In this example we computed the volume per atom, density and Fermi velocity of 11 crystals that contain iridium. Every calculation used PBE and was run in CP2K.

```
crystal,volume per atom (Å³),density (g/cm³),mean Fermi velocity (×10⁵ m/s)
PtIr (R-3m),15.0,21.403,4.695
PtIr (WC type),15.1,21.277,3.254
IrW (Pmma),15.0,20.749,5.751
RhIr2 (CdI2 type),14.3,18.822,6.092
Ir2B (antifluorite),12.6,17.380,6.250
IrRu (P4/mmm),14.1,17.268,6.743
AgIr (Cmmm),16.0,15.568,3.637
InIr (CsCl type),17.4,14.671,3.155
IrWGe2 (Heusler),15.0,14.437,4.640
GaIr2Sn (P-6m2),18.6,12.766,4.351
Li2GaIr (F-43m),13.5,8.490,8.113
```

The highest Fermi velocity in the table belonged to Li2GaIr, with 8.113 ×10⁵ m/s, and the lowest to InIr, with 3.155 ×10⁵ m/s. The Fermi velocity and the volume per atom tended to move in opposite directions. Crystals whose Fermi velocity was higher mostly had a volume per atom that was smaller. The trend did not hold for every pair. GaIr2Sn had the higher Fermi velocity (4.351 ×10⁵ m/s against 3.254 ×10⁵ m/s), yet its volume per atom (18.6 Å³) was larger than that of PtIr (WC type) (15.1 Å³).